The band gaps in this table rest on calculations with WC in FLEUR and cover 13 crystals that contain sulfur. A separate method, r2SCAN, supplies the relaxed crystal structures used here. The mean atomic mass listed here derives from the formula and needs no calculation.

```
crystal            band gap (eV)  mean atomic mass (u)
Ga2InAg3S6 (C2/m)           0.81                    64
MgCdS2 (P-3m1)              1.31                    50
Ta2CS (P6_3/mmc)            0.00                   101
TiS (NiAs type)             0.00                    40
AlAgS2 (P6_3/mmc)           1.62                    50
Ti7NbS8 (P-6m2)             0.00                    43
Ga2CdS4 (spinel)            1.26                    54
CdSn2Pb3S6 (Cmmm)           0.00                    97
Zr2SN2 (P-3m1)              0.54                    49
PbS (P6_3/mmc)              1.33                   120
Y4P2S3 (P-6m2)              0.00                    57
GeSnS2 (P4/mmm)             0.00                    64
SnS2 (Fd-3m)                1.13                    61
```

The table reveals no clear link between the band gap and the mean atomic mass. The band gap hardly differs between MgCdS2 and PbS, at 1.31 eV and 1.33 eV, while the mean atomic mass differs clearly, at 50 u and 120 u.